This entry collects the density of states near the Fermi level and substitution energy of 13 gold-doped crystals that contain nickel. All values come from PBEsol calculations run in Quantum ESPRESSO 7.5.

| crystal | crystal structure | defect | DOS within 0.4 eV of the Fermi level (states/eV per atom) | substitution energy (eV) |
|---|---|---|---|---|
| NiPd | WC type | Au-doped, cell of 36 atoms | 1.6 | −0.08 |
| Ni | fcc | Au-doped, cell of 27 atoms | 1.5 | 0.68 |
| NiPt | P4/mmm | Au-doped, cell of 32 atoms | 1.4 | 0.47 |
| CaMgNi4 | F-43m | Au-doped, cell of 24 atoms | 0.9 | −0.57 |
| TaAlNiAg | F-43m | Au-doped, cell of 32 atoms | 0.5 | 0.50 |
| MgNi | CsCl type | Au-doped, cell of 32 atoms | 0.5 | −0.83 |
| Al4CoNi3 | P4/mmm | Au-doped, cell of 32 atoms | 0.5 | 0.96 |
| Al3NiPtRh | Amm2 | Au-doped, cell of 24 atoms | 0.4 | 0.69 |
| Al2Ni3Cu3 | P-4m2 | Au-doped, cell of 32 atoms | 0.4 | 0.50 |
| ZnNiSb | half-Heusler | Au-doped, cell of 24 atoms | 0.3 | 0.51 |
| NiRuSi4 | P4/mmm | Au-doped, cell of 24 atoms | 0.3 | 1.23 |
| CoNi3Si8 | Cmmm | Au-doped, cell of 24 atoms | 0.3 | 2.55 |
| CoNiSi4 | R-3m | Au-doped, cell of 24 atoms | 0.2 | 2.26 |

The highest substitution energy in the set belongs to Au-doped CoNi3Si8 (2.55 eV), and the lowest belongs to Au-doped MgNi (−0.83 eV). There is a broad tendency for the density of states near the Fermi level to move opposite to the substitution energy, so that a higher substitution energy mostly comes with a lower density of states near the Fermi level. Among the crystals that break the pattern are Au-doped Ni and Au-doped MgNi, where a higher substitution energy for Au-doped Ni (0.68 eV against −0.83 eV) goes with a higher density of states near the Fermi level (1.5 states/eV per atom against 0.5 states/eV per atom). A near match in substitution energy (0.68 eV for Au-doped Ni, 0.69 eV for Au-doped Al3NiPtRh) does not carry over to the density of states near the Fermi level, which is 1.5 states/eV per atom for Au-doped Ni and 0.4 states/eV per atom for Au-doped Al3NiPtRh. Averaged over the 3 crystals that contain silicon, the substitution energy is 2.01 eV, against 0.28 eV for the rest. The energies listed are for neutral defects, with atoms exchanged against the pure elements.